Outward shift of the neighbours and maximum shift of a host atom across germanium vacancies in crystals that contain tin

The table below lists 15 germanium vacancies in crystals that contain tin with their outward shift of the neighbours and maximum shift of a host atom, all calculated with r2SCAN in the unnamed code.

```
crystal     crystal structure                                                defect  mean outward shift of neighbours (Å)  max. shift of a host atom (Å)
Si4Ge3Sn                 P3m1            Ge vacancy (site 2 of 3), cell of 31 atoms                                -0.092                            0.2
Si5Ge3SnC3                 Cm            Ge vacancy (site 2 of 3), cell of 23 atoms                                -0.563                            2.2
SiGe6Sn                   R3m            Ge vacancy (site 6 of 6), cell of 31 atoms                                -0.098                            0.5
Si3Ge4Sn                P-43m                          Ge vacancy, cell of 31 atoms                                -0.429                            1.5
Si7Ge4Sn                   Cm            Ge vacancy (site 1 of 4), cell of 23 atoms                                -0.217                            0.7
Si5Ge4Sn                 Imm2  Ge vacancy (next to 2 Ge and 2 Si), cell of 49 atoms                                -0.286                            0.4
Si3Ge2SnC2               P3m1            Ge vacancy (site 2 of 2), cell of 31 atoms                                -0.300                            0.4
SiGeSn2                  P3m1           Ge vacancy (next to 4 Si), cell of 31 atoms                                -0.649                            2.3
Si2Ge7Sn5                 R3m            Ge vacancy (site 4 of 7), cell of 41 atoms                                -0.471                            0.9
Si2Ge3SnN8                 Pm            Ge vacancy (site 3 of 3), cell of 27 atoms                                 0.049                            0.2
Si2GeSnC2               I-4m2                          Ge vacancy, cell of 53 atoms                                -0.222                            0.4
Ge15Sn                   P3m1           Ge vacancy (site 1 of 15), cell of 47 atoms                                -0.346                            0.4
Si4Ge5Sn                I-4m2            Ge vacancy (site 1 of 3), cell of 29 atoms                                -0.638                            2.4
SiGeSn                   P3m1           Ge vacancy (next to 4 Sn), cell of 23 atoms                                -0.245                            0.4
SiGe5Sn6                   Cm            Ge vacancy (site 4 of 5), cell of 23 atoms                                -0.116                            0.5
```

There is a tendency for the outward shift of the neighbours to be smaller where the maximum shift of a host atom is larger. The trend breaks for the Ge vacancy in Si7Ge4Sn and the Ge vacancy in Ge15Sn. Although the Ge vacancy in Si7Ge4Sn has the larger maximum shift of a host atom of the two (0.7 Å and 0.4 Å), its outward shift of the neighbours is larger, at -0.217 Å against -0.346 Å. The trend also fails for the Ge vacancy in SiGe6Sn and the Ge vacancy in Si5Ge4Sn. For the Ge vacancy in SiGe6Sn the maximum shift of a host atom is 0.5 Å, against 0.4 Å for the Ge vacancy in Si5Ge4Sn, so its maximum shift of a host atom is larger. Its outward shift of the neighbours, however, is larger: -0.098 Å compared with -0.286 Å.